# Net spin moment per atom, formation energy and volume per atom for a set of crystals that contain lanthanum

This table holds 6 crystals that contain lanthanum. The net spin moment per atom, formation energy and volume per atom shown for each were calculated with PBE in VASP.

```
crystal       structure  net moment per atom (μB)  formation energy (eV/atom)  volume per atom (Å³)
LaGd3S6            P3m1                      2.10                      -2.032                  24.8
La3Ga5Co2Sn4       Immm                      0.00                      -0.463                  22.0
La2Ga8Fe         P4/mmm                      0.00                      -0.401                  20.4
LaV12B6            R-3m                      0.00                      -0.246                  12.3
La2CdCo2         P4/mbm                      0.24                      -0.119                  22.6
La5Cr3P        P6_3/mcm                      1.29                       0.105                  29.1
```

A larger net spin moment per atom tends to come with a larger volume per atom here, although the pattern is not strict. There are exceptions, such as LaGd3S6 and La5Cr3P: LaGd3S6 has the larger net spin moment per atom (2.10 μB against 1.29 μB), yet its volume per atom is smaller (24.8 Å³ against 29.1 Å³). I expect the volumes from PBE to be slightly larger than measured, and the densities therefore slightly too low.